The table below lists the lattice parameter a, net spin moment per atom and formation energy of 9 crystals of space group Im-3, all calculated with PBE+U in VASP.

| crystal | a (Å) | net moment per atom (μB) | formation energy (eV/atom) |
|---|---|---|---|
| SrMn3Ge4O12 | 7.50 | 0.250 | -2.15 |
| Mn3Cr4AgO12 | 7.47 | 1.100 | -1.95 |
| SrMn3Ir4O12 | 7.67 | 0.550 | -1.61 |
| CaMn3Ir4O12 | 7.64 | 0.550 | -1.60 |
| SrCo3Ru4O12 | 7.54 | 0.050 | -1.57 |
| CaCr3Ni4O12 | 7.36 | 0.600 | -1.56 |
| Mn4Cu3BiO12 | 7.47 | 0.798 | -1.54 |
| LiMn3Ni4O12 | 7.33 | 0.700 | -1.33 |
| Eu12Co6Sn | 10.46 | 4.318 | 0.07 |

No consistent pattern links the lattice parameter a to the net spin moment per atom among the crystals listed. Taken separately, the 6 crystals that contain manganese average 7.51 Å in lattice parameter a, and the rest average 8.45 Å.